### Computed Poisson's ratio and transverse speed of sound of selected crystals of three elements

For 15 crystals of three elements, the table reports the Poisson's ratio and transverse speed of sound, computed at the PBE level in VASP 6.6.1.

\begin{tabular}{lrr}
\hline
crystal & Poisson's ratio & transverse speed of sound (km/s) \\
\hline
Ag4SeS (Amm2) & 0.3559 & 1.1 \\
In2PN (Pmc2\_1) & 0.3046 & 2.6 \\
Ta2VB6 (R-3m) & 0.2153 & 4.6 \\
Pt3IrSi4 (Pm) & 0.3166 & 2.5 \\
Li6MoO6 (R-3) & 0.2705 & 4.0 \\
LiIn2Pt (Heusler) & 0.3395 & 1.7 \\
Al2CdTe4 (spinel) & 0.3251 & 1.9 \\
Sc2ZnO4 (spinel) & 0.2857 & 4.2 \\
Y2Te2S (P-6m2) & 0.3477 & 1.9 \\
CuPtSb (half-Heusler) & 0.4765 & 0.7 \\
Sc3CuRu2 (P-3m1) & 0.3112 & 2.9 \\
MgSiO3 (R-3) & 0.2416 & 5.7 \\
YTaO4 (I4\_1md) & 0.3305 & 3.1 \\
Ti2PtMo (Heusler) & 0.3011 & 2.9 \\
YAlIn2 (P4/mmm) & 0.2727 & 2.3 \\
\hline
\end{tabular}

As a tendency, the Poisson's ratio is lower for crystals whose transverse speed of sound is higher. The tendency does not hold for YTaO4 and YAlIn2. Although the transverse speed of sound of YTaO4 is higher (3.1 km/s compared with 2.3 km/s), its Poisson's ratio, 0.3305, is higher than that of YAlIn2, 0.2727. Of the crystals listed, 4 contain platinum. Their mean Poisson's ratio is 0.3584, against 0.2964 for the remainder.